Values of density and volume per atom for crystals of space group C222

Each row of the table is one of 11 crystals of space group C222. The columns hold density and volume per atom, and these were computed in VASP 6.6.1 with r2SCAN.

```
crystal      density (g/cm³)  volume per atom (Å³)
ZrHfTi2O8                5.3                 12.78
Hf2CoNi3Si4              8.8                 13.30
Ti3TaSi8                 5.4                 14.08
Hf3TaSi8                 8.4                 15.53
NbAl6Mo2                 5.3                 15.67
Zr3TaSi8                 5.9                 15.95
Ta2NbGe6                10.2                 16.07
Ti2SiGe                  4.9                 16.49
Ge2SnO6                  3.6                 18.35
YNb2V4Sn6                7.8                 19.49
CuAg3Au8                13.8                 19.65
```

The volume per atom and the density show no clear relation in this table. Density is the mean atomic mass divided by the volume per atom. With the mass in u and the volume in Å³, we multiply by 1.6605 to get g/cm³. Although YNb2V4Sn6 and CuAg3Au8 agree closely in volume per atom (19.49 Å³ against 19.65 Å³), they differ clearly in density. The values are 7.8 g/cm³ and 13.8 g/cm³.